### Crystals of space group P4mm: band gap, density and mean nearest-neighbour distance

For 18 crystals of space group P4mm, band gap, density and mean nearest-neighbour distance were calculated with rVV10, using the unnamed plane-wave code. The results are tabulated below. Mean atomic mass follows directly from composition and needs no calculation.

| crystal | band gap (eV) | mean atomic mass (u) | density (g/cm³) | mean nearest-neighbour distance (Å) |
|---|---|---|---|---|
| GeSnTe2 | 0.0 | 111.6 | 5.82 | 3.017 |
| Pb2SeS | 0.3 | 131.4 | 7.52 | 2.999 |
| CdPbSe2 | 0.0 | 119.4 | 6.85 | 2.822 |
| GeSnSe2 | 0.2 | 87.3 | 5.30 | 2.796 |
| Cd4TeSeS2 | 0.0 | 90.0 | 5.89 | 2.676 |
| PtGeSe2 | 0.0 | 106.4 | 7.65 | 2.575 |
| Ni11Ge2Te4 | 0.0 | 76.5 | 7.96 | 2.530 |
| Mn2SeS | 0.5 | 55.2 | 4.39 | 2.391 |
| SrSnO2 | 1.3 | 59.6 | 5.57 | 2.304 |
| CaSnO2 | 1.4 | 47.7 | 4.40 | 2.238 |
| CdAg2SnO4 | 0.0 | 63.9 | 6.66 | 2.210 |
| SnPbO3 | 0.8 | 74.8 | 8.64 | 2.169 |
| ZnCdO2 | 0.0 | 52.4 | 6.17 | 2.131 |
| HfCdCu2O4 | 0.0 | 60.2 | 7.82 | 2.120 |
| Cu3Sn5O8 | 0.0 | 57.0 | 5.66 | 2.109 |
| MgSnO2 | 1.5 | 43.8 | 4.01 | 2.071 |
| CuSnO2 | 0.0 | 53.6 | 5.60 | 2.051 |
| ZnCuO2 | 0.0 | 40.2 | 5.36 | 1.985 |

A larger mean nearest-neighbour distance generally goes with a higher mean atomic mass, though not in every case. Mn2SeS and SnPbO3 go against this tendency. Mn2SeS has the larger mean nearest-neighbour distance (2.391 Å against 2.169 Å), yet its mean atomic mass is lower: 55.2 u against 74.8 u.